### A table of maximum atomic spin moment and maximum gap near the Fermi level for nitrogen-doped crystals

We calculated the maximum atomic spin moment and maximum gap near the Fermi level for 10 nitrogen-doped crystals, using WC in SIESTA, and collected the results in the table that follows. The geometries used here come from an earlier relaxation with PBEsol.

<table>
<tr><th>crystal</th><th>crystal structure</th><th>defect</th><th>max. spin moment of an atom (μB)</th><th>max. gap near the Fermi level (eV)</th></tr>
<tr><td>Cs3CuO</td><td>P6_3/mmc</td><td>N-doped, cell of 30 atoms</td><td>0.864</td><td>0.54</td></tr>
<tr><td>TiO2</td><td>Pnma</td><td>N-doped, cell of 24 atoms</td><td>0.781</td><td>1.29</td></tr>
<tr><td>HfO2</td><td>P4_2/mnm</td><td>N-doped, cell of 24 atoms</td><td>0.770</td><td>2.68</td></tr>
<tr><td>SnSiO4</td><td>C222_1</td><td>N-doped, cell of 24 atoms</td><td>0.758</td><td>1.59</td></tr>
<tr><td>MgTa2O6</td><td>Pmn2_1</td><td>N-doped, cell of 36 atoms</td><td>0.723</td><td>1.70</td></tr>
<tr><td>SiO2</td><td>C2</td><td>N-doped, cell of 36 atoms</td><td>0.701</td><td>4.33</td></tr>
<tr><td>Nb2O5</td><td>C2/c</td><td>N-doped, cell of 28 atoms</td><td>0.636</td><td>1.31</td></tr>
<tr><td>ZrSO</td><td>P2_13</td><td>N-doped, cell of 24 atoms</td><td>0.572</td><td>1.69</td></tr>
<tr><td>MgZnO2</td><td>R-3m</td><td>N-doped, cell of 28 atoms</td><td>0.468</td><td>2.18</td></tr>
<tr><td>Bi2SO2</td><td>I4/mmm</td><td>N-doped, cell of 25 atoms</td><td>0.212</td><td>0.80</td></tr>
</table>

As far as this table goes, the maximum atomic spin moment and the maximum gap near the Fermi level have no clear connection. Of all the crystals here, the maximum gap near the Fermi level is largest for N-doped SiO2 (4.33 eV) and smallest for N-doped Cs3CuO (0.54 eV).